Crystals that contain indium: density and mean nearest-neighbour distance

The table below gives the density and mean nearest-neighbour distance of 9 crystals that contain indium, calculated with PBEsol in VASP. The mean atomic mass listed here requires no calculation beyond averaging the atomic masses in the formula.

```
crystal	mean atomic mass (u)	density (g/cm³)	mean nearest-neighbour distance (Å)
In3Sb (Fm-3m)	116.6	7.42	3.236
In6Sn (C2/m)	115.4	7.44	3.197
MgIn2 (C2/m)	84.6	5.96	3.174
In4Se3 (Pnnm)	99.5	6.11	2.720
GaIn3Sb2As2 (P3m1)	100.9	5.59	2.653
In2PBr (Pmn2_1)	85.1	5.31	2.628
In4SbAs2P (Pmm2)	95.2	5.46	2.617
Sc3GaInN5 (Imm2)	38.9	5.80	2.187
AlInSb4N6 (P3m1)	59.4	5.80	2.092
```

There is a general tendency for the mean nearest-neighbour distance to be larger where the density is higher, although the pattern is not strict. AlInSb4N6 and In2PBr illustrate an exception: the density of AlInSb4N6 (5.80 g/cm³) is higher than that of In2PBr (5.31 g/cm³), but the mean nearest-neighbour distance of AlInSb4N6 (2.092 Å) is smaller than that of In2PBr (2.628 Å). At 7.44 g/cm³, the density of In6Sn exceeds that of every other entry, and at 5.31 g/cm³, the density of In2PBr is below all the rest.